Crystals of space group Pmc2_1: calculated density and mean nearest-neighbour distance

Calculations with SevenNet at the SevenNet-l3i5 level yielded the density and mean nearest-neighbour distance reported below for 11 crystals of space group Pmc2_1. The mean atomic mass requires no calculation, as it is fixed by the chemical formula.

```
crystal     density (g/cm³)  mean nearest-neighbour distance (Å)  mean atomic mass (u)
Mg3ZnSi2O8             3.55                                 1.77                  23.0
GaAlN2                 4.64                                 1.92                  31.2
ZnCuO2                 5.53                                 1.98                  40.2
InCuSnO4               6.52                                 2.04                  51.6
ZnSnN2                 6.32                                 2.07                  53.0
Ni4SiGe                8.12                                 2.34                  55.9
BaSrHf2O6              7.79                                 2.21                  67.8
HfTiSi2                7.24                                 2.54                  70.6
WMoN2                 12.34                                 2.18                  77.0
Pd4SiGe                9.69                                 2.46                  87.7
CoPtSiGe              10.26                                 2.33                  88.7
```

In general, a higher mean atomic mass goes along with a larger mean nearest-neighbour distance in this set. Not all pairs follow the trend. For WMoN2, the mean atomic mass is higher than for Ni4SiGe (77.0 u against 55.9 u), while the mean nearest-neighbour distance of WMoN2 (2.18 Å) is smaller than that of Ni4SiGe (2.34 Å). Of all entries, HfTiSi2 shows the largest mean nearest-neighbour distance, 2.54 Å, and Mg3ZnSi2O8 the smallest, 1.77 Å.